Computed minimum direct gaps, crystals of space group Pm

Given: the minimum direct gaps of 8 crystals of space group Pm, as calculated with PBE in GPAW 26.7.0. Structures: relaxed with PBEsol before the calculations reported here. The mean atomic mass is not a calculated result. It follows from the formula.

| crystal | minimum direct gap (eV) | mean atomic mass (u) |
|---|---|---|
| CdCu4HgSi2Se8 | 0.2 | 78 |
| Cd4TeSeS2 | 0.3 | 90 |
| HfGe2N4 | 1.7 | 54 |
| HfSi2GeO8 | 2.0 | 36 |
| RbNaH2O2 | 2.7 | 24 |
| CsNaH2O2 | 2.7 | 32 |
| KNaH2O2 | 3.0 | 16 |
| Sr2SeSO6 | 3.8 | 38 |

The largest minimum direct gap belongs to Sr2SeSO6, at 3.8 eV, and the smallest minimum direct gap to CdCu4HgSi2Se8, at 0.2 eV. Crystals with a higher mean atomic mass mostly have a smaller minimum direct gap. An exception: Sr2SeSO6 has a higher mean atomic mass than RbNaH2O2 (38 u against 24 u), and still its minimum direct gap of 3.8 eV is larger than that of RbNaH2O2, 2.7 eV. Those that contain oxygen, 5 in all, average 2.8 eV in minimum direct gap. The remaining crystals average 0.7 eV.